# Table of effective hole mass and effective electron mass: crystals of space group P3m1

I computed the effective hole mass and effective electron mass for 8 crystals of space group P3m1 with PBE, using GPAW, and collect the results in the following table. Before these calculations, I relaxed the crystal structures with PBE+D3(BJ). I did not calculate the mean atomic mass. It is fixed by the chemical formula alone.

```json
[
  {"crystal": "ZrPtS4", "mean atomic mass (u)": 69, "hole mass (mₑ)": 1.2, "electron mass (mₑ)": 0.590},
  {"crystal": "PtSnS4", "mean atomic mass (u)": 74, "hole mass (mₑ)": 1.1, "electron mass (mₑ)": 0.547},
  {"crystal": "W4SeS7", "mean atomic mass (u)": 87, "hole mass (mₑ)": 0.8, "electron mass (mₑ)": 0.540},
  {"crystal": "ZrHfSnS6", "mean atomic mass (u)": 65, "hole mass (mₑ)": 0.7, "electron mass (mₑ)": 0.537},
  {"crystal": "W4Se7S", "mean atomic mass (u)": 110, "hole mass (mₑ)": 1.0, "electron mass (mₑ)": 0.502},
  {"crystal": "Ga4Se3S", "mean atomic mass (u)": 68, "hole mass (mₑ)": 0.3, "electron mass (mₑ)": 0.139},
  {"crystal": "GaIn3Se3S", "mean atomic mass (u)": 85, "hole mass (mₑ)": 0.2, "electron mass (mₑ)": 0.088},
  {"crystal": "In4Se3S", "mean atomic mass (u)": 91, "hole mass (mₑ)": 0.2, "electron mass (mₑ)": 0.087}
]
```

Crystals with a larger effective electron mass mostly have a larger effective hole mass as well. Not every pair follows this. For W4SeS7 the effective electron mass is 0.540 mₑ and for W4Se7S it is 0.502 mₑ, so W4SeS7 has the larger effective electron mass, yet the effective hole mass of W4SeS7, 0.8 mₑ, is smaller than that of W4Se7S, 1.0 mₑ. Nearly the same effective electron mass does not mean the same effective hole mass here: PtSnS4 has 0.547 mₑ and 1.1 mₑ, ZrHfSnS6 has 0.537 mₑ and 0.7 mₑ.